The table below lists the formation energy and volume per atom of 8 crystals of three elements. All values were calculated with TM in VASP.

\begin{tabular}{lrrr}
\hline
crystal & structure & formation energy (eV/atom) & volume per atom (Å³) \\
\hline
WSiGe & F222 & -0.17 & 14.1 \\
TaNbCo4 & F-43m & -0.18 & 12.3 \\
InNiSn & half-Heusler & -0.26 & 19.1 \\
Al3GaRu2 & C2 & -0.66 & 13.7 \\
Ti7TaC4 & R3m & -0.72 & 13.3 \\
Zr3WSi2 & Fmm2 & -0.72 & 17.5 \\
Y3ZnN & Pm-3m & -0.85 & 21.4 \\
ScTaN2 & P6\_3/mmc & -1.75 & 10.8 \\
\hline
\end{tabular}

The formation energy did not follow the volume per atom in any recognizable way among these crystals.